**Palladium-doped crystals that contain sulfur: gap between filled and empty levels and change in volume per atom**

For 6 palladium-doped crystals that contain sulfur, the table gives gap between filled and empty levels and change in volume per atom as calculated with r2SCAN+rVV10 in the unnamed plane-wave code.

| crystal | crystal structure | defect | gap between filled and empty levels (eV) | change in volume (%) |
|---|---|---|---|---|
| MoS2 | P6_3/mmc | Pd-doped, cell of 54 atoms | 0.025 | 0.740 |
| CdS | zinc blende | Pd-doped, cell of 32 atoms | 0.000 | -1.117 |
| HgS | zinc blende | Pd-doped, cell of 32 atoms | 0.000 | -1.462 |
| SnS2 | CdI2 type | Pd-doped, cell of 27 atoms | 1.380 | -1.397 |
| HfS2 | CdI2 type | Pd-doped, cell of 27 atoms | 0.934 | -1.491 |
| Sb2S3 | Pnma | Pd-doped, cell of 40 atoms | 0.645 | -0.710 |

Here the gap between filled and empty levels says little about the change in volume per atom.